Calculations with PBEsol+D3 in SIESTA gave the lattice parameter a and density shown here for 9 crystals with the half-Heusler structure. Mean atomic masses are taken from the formulas, not from the calculations.

```json
[
  {"crystal": "LiHgAs", "mean atomic mass (u)": 94.2, "a (Å)": 6.2264, "density (g/cm³)": 7.772},
  {"crystal": "LiCdAs", "mean atomic mass (u)": 64.8, "a (Å)": 6.1917, "density (g/cm³)": 5.436},
  {"crystal": "LiInSi", "mean atomic mass (u)": 49.9, "a (Å)": 6.1860, "density (g/cm³)": 4.205},
  {"crystal": "LiMgAs", "mean atomic mass (u)": 35.4, "a (Å)": 6.1319, "density (g/cm³)": 3.060},
  {"crystal": "LiAlSi", "mean atomic mass (u)": 20.7, "a (Å)": 5.8909, "density (g/cm³)": 2.015},
  {"crystal": "LiGaSi", "mean atomic mass (u)": 34.9, "a (Å)": 5.8324, "density (g/cm³)": 3.507},
  {"crystal": "LiZnAs", "mean atomic mass (u)": 49.1, "a (Å)": 5.8242, "density (g/cm³)": 4.950},
  {"crystal": "LiZnP", "mean atomic mass (u)": 34.4, "a (Å)": 5.6310, "density (g/cm³)": 3.823},
  {"crystal": "LiZnN", "mean atomic mass (u)": 28.8, "a (Å)": 4.8263, "density (g/cm³)": 5.101}
]
```

Of all entries, LiHgAs has the highest density, 7.772 g/cm³, and LiAlSi the lowest density, 2.015 g/cm³. Crystals with a higher density tend to have a higher mean atomic mass. Against the trend, LiZnN, although its density (5.101 g/cm³) is higher than that of LiMgAs (3.060 g/cm³), has a mean atomic mass of 28.8 u, which is lower than the 35.4 u of LiMgAs. The lower density of LiMgAs, despite its heavier atoms, follows from the space they occupy. The volume per atom is 19.20 Å³, compared with 9.37 Å³ for LiZnN. Mean density: 3.242 g/cm³ for the 3 crystals that contain silicon, 5.024 g/cm³ for the rest.